### Values of formation energy and density of states near the Fermi level calculated for crystals of four elements

Calculations with PBEsol, carried out in VASP 6.6.1, provided the formation energy and density of states near the Fermi level of the 19 crystals of four elements given in the table.

```json
[
  {"crystal": "MnFePdSi", "structure": "F-43m", "formation energy (eV/atom)": -0.2970, "DOS within 0.2 eV of the Fermi level (states/eV per atom)": 0.409},
  {"crystal": "Al2GaBSb4", "structure": "P3m1", "formation energy (eV/atom)": 0.1509, "DOS within 0.2 eV of the Fermi level (states/eV per atom)": 0.055},
  {"crystal": "Al2In3SbN4", "structure": "Cm", "formation energy (eV/atom)": -0.2215, "DOS within 0.2 eV of the Fermi level (states/eV per atom)": 0.151},
  {"crystal": "YRe2SiC", "structure": "Cmcm", "formation energy (eV/atom)": -0.4825, "DOS within 0.2 eV of the Fermi level (states/eV per atom)": 0.431},
  {"crystal": "KLuIrO4", "structure": "I4mm", "formation energy (eV/atom)": -1.8239, "DOS within 0.2 eV of the Fermi level (states/eV per atom)": 0.626},
  {"crystal": "RbGaSeO", "structure": "Pmm2", "formation energy (eV/atom)": -1.1220, "DOS within 0.2 eV of the Fermi level (states/eV per atom)": 0.219},
  {"crystal": "LiInCo2O4", "structure": "C2/m", "formation energy (eV/atom)": -1.1959, "DOS within 0.2 eV of the Fermi level (states/eV per atom)": 0.336},
  {"crystal": "Co3PtSiS2", "structure": "R-3m", "formation energy (eV/atom)": -0.1462, "DOS within 0.2 eV of the Fermi level (states/eV per atom)": 0.806},
  {"crystal": "HfTiMoSi6", "structure": "P2", "formation energy (eV/atom)": -0.6096, "DOS within 0.2 eV of the Fermi level (states/eV per atom)": 0.266},
  {"crystal": "HfNi2PdGe2", "structure": "P4mm", "formation energy (eV/atom)": -0.5147, "DOS within 0.2 eV of the Fermi level (states/eV per atom)": 0.994},
  {"crystal": "ZnCo3PdPt3", "structure": "P4mm", "formation energy (eV/atom)": -0.1561, "DOS within 0.2 eV of the Fermi level (states/eV per atom)": 1.010},
  {"crystal": "Li4ZnAg2Sn", "structure": "R3m", "formation energy (eV/atom)": -0.3009, "DOS within 0.2 eV of the Fermi level (states/eV per atom)": 0.269},
  {"crystal": "Th2SbPTe2", "structure": "P-4m2", "formation energy (eV/atom)": -1.0904, "DOS within 0.2 eV of the Fermi level (states/eV per atom)": 0.409},
  {"crystal": "TiNbSi2Ge2", "structure": "F222", "formation energy (eV/atom)": -0.5555, "DOS within 0.2 eV of the Fermi level (states/eV per atom)": 0.276},
  {"crystal": "MnFeSb2O6", "structure": "R3", "formation energy (eV/atom)": -1.3641, "DOS within 0.2 eV of the Fermi level (states/eV per atom)": 0.344},
  {"crystal": "InNi2CuBi", "structure": "P3m1", "formation energy (eV/atom)": -0.0020, "DOS within 0.2 eV of the Fermi level (states/eV per atom)": 0.360},
  {"crystal": "V2SiAs2S2", "structure": "P-6m2", "formation energy (eV/atom)": -0.1282, "DOS within 0.2 eV of the Fermi level (states/eV per atom)": 0.602},
  {"crystal": "Al3NiPtRh", "structure": "P3m1", "formation energy (eV/atom)": -0.8873, "DOS within 0.2 eV of the Fermi level (states/eV per atom)": 0.511},
  {"crystal": "La2ZnSi3Ge3", "structure": "Amm2", "formation energy (eV/atom)": -0.3993, "DOS within 0.2 eV of the Fermi level (states/eV per atom)": 0.292}
]
```

The formation energy ranges from -1.8239 eV/atom for KLuIrO4 to 0.1509 eV/atom for Al2GaBSb4. A systematic dependence of the density of states near the Fermi level on the formation energy cannot be identified from these data. The 4 crystals that contain oxygen have a mean formation energy of -1.3765 eV/atom, whereas the mean for the remaining crystals is -0.3760 eV/atom.